# Calculated formation energy and density of crystals of space group I4mm that contain sulfur

This table collects the formation energy and density of 8 crystals of space group I4mm that contain sulfur. The values come from r2SCAN calculations carried out in the unnamed code. Mean atomic mass is determined by the formula and was not calculated.

<table>
<tr><th>crystal</th><th>formation energy (eV/atom)</th><th>density (g/cm³)</th><th>mean atomic mass (u)</th></tr>
<tr><td>Y4Cu4SeS3O4</td><td>-2.245</td><td>5.699</td><td>53</td></tr>
<tr><td>TaVS5</td><td>-0.534</td><td>2.957</td><td>56</td></tr>
<tr><td>Y4Cu4Se3SO4</td><td>-2.210</td><td>6.087</td><td>59</td></tr>
<tr><td>Zr3HfSi4Se2S2</td><td>-1.252</td><td>6.036</td><td>66</td></tr>
<tr><td>Ge4SnTe2S3</td><td>-0.065</td><td>4.949</td><td>76</td></tr>
<tr><td>ZrHf3Si4Se2S2</td><td>-1.198</td><td>7.457</td><td>80</td></tr>
<tr><td>Cd4SnTe2S3</td><td>-0.500</td><td>6.188</td><td>92</td></tr>
<tr><td>SnPb4Te2S3</td><td>-0.524</td><td>7.292</td><td>130</td></tr>
</table>

The mean atomic mass and the formation energy broadly increase together across the table. The trend does not hold for Zr3HfSi4Se2S2 against TaVS5. Although Zr3HfSi4Se2S2 has a higher mean atomic mass, 66 u compared with 56 u, its formation energy of -1.252 eV/atom is lower than the -0.534 eV/atom of TaVS5. Dividing the table by whether the crystals contain selenium gives 4 crystals with a mean formation energy of -1.726 eV/atom and a remainder with a mean of -0.406 eV/atom.